For 13 point defects in crystals that contain iron, the maximum shift of a host atom, outward shift of the neighbours and density of states near the Fermi level were calculated in VASP 6.6.1 with PBEsol, and the table collects the results.

```
crystal,crystal structure,defect,max. shift of a host atom (Å),mean outward shift of neighbours (Å),DOS within 0.4 eV of the Fermi level (states/eV per atom)
FeN,I-4m2,"Fe vacancy, +2.4% biaxial strain in the (001) plane, cell of 31 atoms",0.3,0.3,0.53
AlFe3H,Pm-3m,"Al-on-Fe antisite, cell of 40 atoms",0.2,0.2,0.80
FeSiAs,half-Heusler,"Si vacancy, cell of 23 atoms",0.1,0.1,0.79
FeCo,CsCl type,"Co-on-Fe antisite, cell of 32 atoms",0.0,0.0,0.79
FeCo4Ni3,P-4m2,"Fe-on-Ni antisite (next to 4 Co, 4 Fe and 4 Ni), cell of 32 atoms",0.0,0.0,1.01
FeNi3,Cu3Au type,"Fe-on-Ni antisite, cell of 32 atoms",0.0,0.0,0.86
MnFeNi6,Fm-3m,"Fe-on-Mn antisite, cell of 32 atoms",0.0,0.0,0.84
ZrFe2,cubic Laves,"Fe-on-Zr antisite, cell of 24 atoms",0.1,0.0,0.98
FeNi,P4/mmm,"Fe vacancy, −4.5% biaxial strain in the (001) plane, cell of 31 atoms",0.1,0.0,0.97
FePtSi4,R-3m,"Pt vacancy, cell of 23 atoms",0.1,0.0,0.44
Fe3Mo,P6_3/mmc,"Mo vacancy, cell of 23 atoms",0.1,-0.1,1.38
GdScFe4,F-43m,"Gd vacancy, cell of 23 atoms",0.4,-0.1,1.13
Fe3Ni,Fm-3m,"Ni vacancy, cell of 31 atoms",0.1,-0.1,1.09
```

A higher density of states near the Fermi level tended to go with a smaller outward shift of the neighbours. A counterexample was the Al-on-Fe antisite in AlFe3H compared with the Pt vacancy in FePtSi4. Its density of states near the Fermi level of 0.80 states/eV per atom exceeded the 0.44 states/eV per atom of the Pt vacancy in FePtSi4, but its outward shift of the neighbours of 0.2 Å was larger than the 0.0 Å of the Pt vacancy in FePtSi4. The Mo vacancy in Fe3Mo had the highest density of states near the Fermi level, 1.38 states/eV per atom, and the Pt vacancy in FePtSi4 the lowest, 0.44 states/eV per atom. The density of states near the Fermi level of the Al-on-Fe antisite in AlFe3H (0.80 states/eV per atom) was close to that of the Co-on-Fe antisite in FeCo (0.79 states/eV per atom), yet their outward shift of the neighbours differed clearly, 0.2 Å against 0.0 Å.